We compute the density, mean nearest-neighbour distance and formation energy of 9 crystals of space group R-3 that contain platinum with r2SCAN, using the unnamed code, and collect the results in the table below. We derive the mean atomic mass from each formula, independently of the calculations.

| crystal | density (g/cm³) | mean nearest-neighbour distance (Å) | mean atomic mass (u) | formation energy (eV/atom) |
|---|---|---|---|---|
| Pt2Bi3Sb | 12.557 | 2.7618 | 190 | −0.315 |
| Y3Pt4 | 12.115 | 2.8445 | 150 | −1.313 |
| PdPt3Te8 | 9.654 | 2.7340 | 143 | −0.277 |
| PdPt3Se8 | 9.257 | 2.5491 | 110 | −0.221 |
| Pd3PtSe8 | 7.860 | 2.4763 | 96 | −0.266 |
| CoPtBr6 | 6.030 | 2.5176 | 92 | −0.519 |
| CoPtCl6 | 4.628 | 2.3601 | 58 | −0.714 |
| CoPtF6 | 6.232 | 1.9624 | 46 | −1.847 |
| CoPtH6 | 7.571 | 1.6472 | 33 | 0.133 |

A larger mean nearest-neighbour distance mostly goes with a higher mean atomic mass in this set. The trend does not hold for Y3Pt4 and Pt2Bi3Sb. Although the mean nearest-neighbour distance of Y3Pt4 is larger (2.8445 Å against 2.7618 Å), its mean atomic mass is lower (150 u against 190 u). The mean nearest-neighbour distance ranges from 1.6472 Å for CoPtH6 to 2.8445 Å for Y3Pt4. In the series CoPtF6 1.9624 Å, CoPtCl6 2.3601 Å, CoPtBr6 2.5176 Å, one element moves down its group of the periodic table, and the mean nearest-neighbour distance increases with every step.